### Computed distance to the site's neighbours and change in volume per atom for point defects in crystals that contain lead

The table lists distance to the site's neighbours and change in volume per atom for 12 point defects in crystals that contain lead, all calculated with rev-vdW-DF2 in Quantum ESPRESSO 7.5.

\begin{tabular}{lrrrr}
\hline
crystal & crystal structure & defect & mean distance to neighbours (Å) & change in volume (\%) \\
\hline
ZnPb2O3 & P4mm & 25\% Tl & 2.45 & -5.963 \\
Sn2PbO3 & P4/nmm & Bi-doped, cell of 24 atoms & 2.29 & -3.039 \\
Sn5PbO6 & P4mm & 10\% Bi & 2.24 & -2.771 \\
PbO & P4/nmm & Ge-doped, cell of 32 atoms & 2.08 & -1.939 \\
MgPb2O3 & P4mm & 16.7\% As & 2.89 & -1.047 \\
SiPbSe3 & R3m & 25\% Ga & 2.32 & -0.739 \\
Pb2SeS & P4mm & Sb-doped, cell of 32 atoms & 2.95 & -0.354 \\
TiPbSe2S2 & P3m1 & Sb-doped, cell of 24 atoms & 2.63 & -0.153 \\
TiPbSe3 & R3m & 25\% Nb & 2.63 & 0.292 \\
PbSnS3 & R3m & 14.3\% In, +0.8\% biaxial strain in the (0001) plane & 2.41 & 3.103 \\
Pb4Se3S & Pmm2 & 16.7\% I & 3.23 & 3.851 \\
PbSe & rock salt & 25\% I & 3.23 & 7.740 \\
\hline
\end{tabular}

The distance to the site's neighbours and the change in volume per atom tend to rise together: a crystal whose distance to the site's neighbours is larger usually has a larger change in volume per atom. Against the trend, the change in volume per atom of MgPb2O3 with 16.7% As (-1.047 %) is smaller than that of PbSnS3 with 14.3% In (3.103 %), even though the distance to the site's neighbours of MgPb2O3 with 16.7% As is larger, 2.89 Å against 2.41 Å.

The 5 crystals that contain oxygen have a mean change in volume per atom of -2.952 %, the others one of 1.963 %. For ZnPb2O3 with 25% Tl and PbSnS3 with 14.3% In, similar values of distance to the site's neighbours, 2.45 Å and 2.41 Å, come with distinct values of change in volume per atom, -5.963 % and 3.103 %.